This table covers 8 crystals of two elements. For each, it gives the elastic constant C44, longitudinal speed of sound, maximum zone-centre phonon frequency without LO shift and transverse speed of sound. We calculated them with PW91 in GPAW.

| crystal | C44 (GPa) | longitudinal speed of sound (km/s) | max. phonon at Γ, no LO shift (cm⁻¹) | transverse speed of sound (km/s) |
|---|---|---|---|---|
| CdTe (wurtzite) | 11.33 | 3.117 | 136 | 1.6 |
| CdSe (wurtzite) | 12.86 | 3.493 | 175 | 1.7 |
| CdO (zinc blende) | 31.55 | 4.339 | 316 | 1.7 |
| GaSb (zinc blende) | 36.16 | 3.988 | 212 | 2.3 |
| InN (wurtzite) | 48.04 | 5.426 | 541 | 2.9 |
| GaP (zinc blende) | 62.48 | 6.075 | 353 | 3.5 |
| ZnO (zinc blende) | 65.56 | 5.822 | 365 | 2.7 |
| BN (wurtzite) | 332.84 | 16.020 | 1116 | 10.5 |

The elastic constant C44 tends to follow the longitudinal speed of sound. When the longitudinal speed of sound is higher, the elastic constant C44 is mostly higher. CdO and GaSb go against this trend. CdO has the higher longitudinal speed of sound of the two, 4.339 km/s against 3.988 km/s. Yet its elastic constant C44 is lower: 31.55 GPa against 36.16 GPa. The elastic constant C44 ranges from 11.33 GPa for CdTe to 332.84 GPa for BN.